Young's modulus and Debye temperature for a set of crystals of space group P3m1

The table lists 9 crystals of space group P3m1 with their Young's modulus and Debye temperature, all calculated with PBEsol in CP2K 2026.2.

```
crystal	Young's modulus (GPa)	elastic Debye temperature (K)
LaLuO3	83.5	262
SrAlGeH	95.2	386
AlWN2	272.0	508
Si5C	147.9	625
Cd4TeSe2S	38.5	175
YInN2	93.7	321
ZnSiN2	237.3	665
Si5Ge	145.1	548
Si5Sn	113.7	443
```

Of the crystals in the table, AlWN2 has the highest Young's modulus, 272.0 GPa, and Cd4TeSe2S the lowest, 38.5 GPa. On the whole, the Debye temperature rises with the Young's modulus: where the Young's modulus is higher, the Debye temperature tends to be higher too. Compare AlWN2 and Si5C: the Young's modulus is 272.0 GPa for AlWN2 and 147.9 GPa for Si5C, while the Debye temperature is 508 K and 625 K. So here the higher Young's modulus goes with the lower Debye temperature. Averaged over the 3 crystals that contain nitrogen, the Young's modulus is 201.0 GPa. Over the rest it is 104.0 GPa.